The change in volume per atom and distance to the site's neighbours of 13 point defects in crystals that contain silicon were determined by r2SCAN+rVV10 calculations in the unnamed code and are presented below.

| crystal | crystal structure | defect | change in volume (%) | mean distance to neighbours (Å) |
|---|---|---|---|---|
| Y2Si2O7 | P2_1/m | B-doped, cell of 44 atoms | −1.01 | 1.47 |
| Si5GeN8 | Pm | O-doped, cell of 42 atoms | 0.69 | 1.81 |
| SiSn6O8 | F-43m | Li-doped, cell of 30 atoms | −4.22 | 1.87 |
| Si3N4 | P6_3/m | 4.17% Nb | 1.78 | 1.98 |
| NiSi2 | fluorite | Mo-doped, cell of 48 atoms | 1.60 | 2.43 |
| CuRh2Si | Heusler | Zn-doped, cell of 32 atoms | 0.29 | 2.52 |
| CoSi | P2_13 | 3.12% Al | 1.07 | 2.55 |
| Co3IrSi4 | R3 | 8.33% Ni | 0.22 | 2.57 |
| RuSi | CsCl type | Ag-doped, cell of 32 atoms | 1.61 | 2.59 |
| BaCuSi2P3 | P2_1/m | Pb-doped, cell of 28 atoms | 3.75 | 2.63 |
| SiTe2 | CdI2 type | Mn-doped, cell of 27 atoms | −0.01 | 2.69 |
| Si | Cmcm | Cl-doped, cell of 60 atoms | 0.28 | 2.90 |
| TiMoSi | Ima2 | 12.5% Ta | 0.72 | 2.94 |

The change in volume per atom ranges from −4.22 % for Li-doped SiSn6O8 to 3.75 % for Pb-doped BaCuSi2P3. For the crystals listed, the distance to the site's neighbours shows no evident dependence on the change in volume per atom.